## Volume per atom and density of crystals that contain sulfur: calculated values

This exercise uses calculated data for 12 crystals that contain sulfur. The table gives volume per atom and density, obtained with PBE in the unnamed code. One column is not a calculated result. The mean atomic mass follows from the formula of each crystal.

| crystal | structure | volume per atom (Å³) | density (g/cm³) | mean atomic mass (u) |
|---|---|---|---|---|
| Ga2Te2S | P4/mmm | 31.07 | 4.562 | 85.3 |
| Pb3S2 | R-3m | 27.95 | 8.149 | 137.1 |
| Y2S | I4_1/amd | 26.68 | 4.354 | 70.0 |
| Sb2S3 | Pnma | 26.51 | 4.255 | 67.9 |
| PbS2 | fluorite | 26.07 | 5.760 | 90.4 |
| Mo2Se2S | P-6m2 | 24.99 | 5.075 | 76.4 |
| Y3Ge6S | Fm-3m | 24.84 | 4.911 | 73.5 |
| TlRuS3 | cubic perovskite | 20.98 | 6.356 | 80.3 |
| BeCdS4 | C2 | 20.82 | 3.319 | 41.6 |
| TiAsS3 | cubic perovskite | 20.54 | 3.540 | 43.8 |
| WS | I4/mmm | 20.27 | 8.845 | 108.0 |
| AuS2 | P6_3/mmc | 18.73 | 7.716 | 87.0 |

Of all the crystals, Ga2Te2S has the largest volume per atom, with 31.07 Å³. At the other end stands AuS2, with 18.73 Å³. We look for a trend between the density and the volume per atom. This table shows none. To find the density, divide the mean atomic mass by the volume per atom. Take the mass in u and the volume in Å³. Then multiply by 1.6605 to obtain g/cm³.

With PBE, calculated volumes are usually slightly too large. This makes the densities slightly too low.